The table contains 10 crystals that contain aluminium together with their mean nearest-neighbour distance and density, which were calculated with r2SCAN+rVV10+SOC in the unnamed plane-wave code. Unlike the other columns, the mean atomic mass did not come from the calculations, since it follows from the formula alone.

```
crystal      structure  mean atomic mass (u)  mean nearest-neighbour distance (Å)  density (g/cm³)
TaAl5Pt2        I4/mmm                    88                                 2.59             9.67
TaNbAl10Pt4       Cmmm                    83                                 2.60             9.10
AlWN2             P3m1                    60                                 1.89             9.01
NbAl5Pt2        I4/mmm                    77                                 2.59             8.46
Al3Rh2Ru        P4/mmm                    65                                 2.56             8.17
Al3Co2Ru        P4/mmm                    50                                 2.48             6.96
Al3Ni2Ru        P4/mmm                    50                                 2.51             6.76
Al3Cu2Ru        P4/mmm                    52                                 2.55             6.58
AlGa2N3           Imm2                    35                                 1.90             5.25
YSc2Al2N5         Imm2                    30                                 2.13             4.61
```

- When the crystals were compared, those with a higher mean atomic mass mostly also had a higher density.
- Al3Cu2Ru and Al3Co2Ru went against this. With 52 u, Al3Cu2Ru had a higher mean atomic mass than Al3Co2Ru, which had 50 u. Even so, the density of Al3Cu2Ru, 6.58 g/cm³, was lower than that of Al3Co2Ru, 6.96 g/cm³.
- Even with heavier atoms, Al3Cu2Ru ended up less dense than Al3Co2Ru. The reason was the volume per atom, which was 13.00 Å³ for Al3Cu2Ru and only 11.93 Å³ for Al3Co2Ru.
- TaAl5Pt2 had the highest density of all the crystals, 9.67 g/cm³, whereas the density of YSc2Al2N5 was the lowest, 4.61 g/cm³.
- The mean density was 9.08 g/cm³ for the 3 crystals that contain platinum and 6.76 g/cm³ for the remaining ones.